The table below lists the distance to the site's neighbours and maximum gap near the Fermi level of 11 boron-doped crystals, calculated with PBEsol in VASP.

| crystal | crystal structure | defect | mean distance to neighbours (Å) | max. gap near the Fermi level (eV) |
|---|---|---|---|---|
| Na2MgC2O6 | R-3 | B-doped, cell of 44 atoms | 1.36 | 4.31 |
| C | diamond | B-doped, cell of 54 atoms | 1.58 | 3.80 |
| Si3GeO8 | Cmmm | B-doped, cell of 24 atoms | 1.83 | 3.76 |
| Si3Ge3N8 | Cc | B-doped, cell of 28 atoms | 1.61 | 3.58 |
| Mg2TiSiO6 | R3 | B-doped, cell of 40 atoms | 2.13 | 3.37 |
| Si7SnC8 | Cm | B-doped, cell of 32 atoms | 1.97 | 1.56 |
| Si2Ge3SnN8 | Imm2 | B-doped, cell of 28 atoms | 2.04 | 1.53 |
| MgZnO2 | Amm2 | B-doped, cell of 24 atoms | 1.97 | 1.02 |
| Sc2AlN3 | Cmc2_1 | B-doped, cell of 36 atoms | 1.77 | 1.01 |
| Zn2SiGeP4 | I-4 | B-doped, cell of 32 atoms | 2.02 | 0.99 |
| SnC | P6_3mc | B-doped, cell of 32 atoms | 2.20 | 0.62 |

Crystals with a larger distance to the site's neighbours tend to have a smaller maximum gap near the Fermi level. Not every pair fits. Take B-doped Mg2TiSiO6 (distance to the site's neighbours 2.13 Å, maximum gap near the Fermi level 3.37 eV) and B-doped Sc2AlN3 (distance to the site's neighbours 1.77 Å, maximum gap near the Fermi level 1.01 eV): B-doped Mg2TiSiO6 has the larger distance to the site's neighbours, yet its maximum gap near the Fermi level is larger.